Each of the 11 point defects in crystals that contain silicon in the table was calculated with PBEsol in VASP 6.6.1, and the rows give the resulting defect formation energy and gap between filled and empty levels.

```
crystal    crystal structure                                                                      defect  defect formation energy (eV)  gap between filled and empty levels (eV)
TiSiC2                  P3m1                                                Si vacancy, cell of 35 atoms                           5.1                                     0.000
Si4SnC5                   Cm                                           Cu interstitial, cell of 31 atoms                           4.5                                     0.000
Si5Ge2                    Cm                                 Si vacancy (site 8 of 10), cell of 27 atoms                           3.2                                     0.000
Si3Ge5Sn2              I-4m2                                  Ge vacancy (site 1 of 3), cell of 29 atoms                           3.2                                     0.000
Si7Ge                    R3m                                  Si vacancy (site 2 of 7), cell of 31 atoms                           3.1                                     0.000
SiGe4                   Imma                                           Si interstitial, cell of 31 atoms                           3.0                                     0.000
SiGe3                   C2/m       Si vacancy, +0.8% biaxial strain in the (100) plane, cell of 31 atoms                           2.6                                     0.000
Si3Ge2Sn                Imm2                                  Si vacancy (site 3 of 3), cell of 29 atoms                           1.1                                     0.000
SiGe                    Imm2                                            H interstitial, cell of 33 atoms                           0.9                                     0.000
Si2Ge3Sn               I-4m2  Sn-on-Si antisite, +1% biaxial strain in the (001) plane, cell of 54 atoms                           0.1                                     0.088
Si5Ge5Sn2                 Cm                           Sn-on-Si antisite (site 1 of 5), cell of 36 atoms                          -0.1                                     0.070
```

The highest defect formation energy in this set belongs to the Si vacancy in TiSiC2 (5.1 eV) and the lowest to the Sn-on-Si antisite in Si5Ge5Sn2 (-0.1 eV). In most pairs of crystals, the one with the higher defect formation energy has the smaller gap between filled and empty levels. Compare the Sn-on-Si antisite in Si2Ge3Sn with the Sn-on-Si antisite in Si5Ge5Sn2: although the Sn-on-Si antisite in Si2Ge3Sn has the higher defect formation energy, 0.1 eV as opposed to -0.1 eV, its gap between filled and empty levels (0.088 eV) is larger than that of the Sn-on-Si antisite in Si5Ge5Sn2 (0.070 eV).

The defect energies are given for neutral defects, with atoms exchanged with the pure elements.